Crystals that contain zinc and their computed band gaps

Below are band gaps of 8 crystals that contain zinc. They come from WC calculations run in FLEUR. These calculations start from structures already relaxed with PBEsol. The mean atomic mass column is derived from the formula alone.

```
crystal             band gap (eV)  mean atomic mass (u)
ZnCdTe2 (P-4m2)              0.82                 108.2
ZnTe (Cmcm)                  0.00                  96.5
Mg3Zn2O5 (Immm)              2.27                  28.4
Mg3ZnO4 (R-3m)               3.29                  25.3
Zn3SeS2 (P6_3mc)             1.52                  56.5
LaZnPt2 (P6_3/mmc)           0.00                 148.6
ZnSnN2 (P3m1)                0.00                  53.0
ZnAl2O4 (spinel)             4.00                  26.2
```

Averaged over the 3 crystals that contain oxygen, the band gap is 3.19 eV. The remaining crystals give 0.47 eV. The mean atomic mass and the band gap tend to move in opposite directions. One exception involves ZnCdTe2 and ZnSnN2. Of the two, ZnCdTe2 has the higher mean atomic mass, 108.2 u to 53.0 u. Its band gap, at 0.82 eV, is larger than the 0.00 eV of ZnSnN2.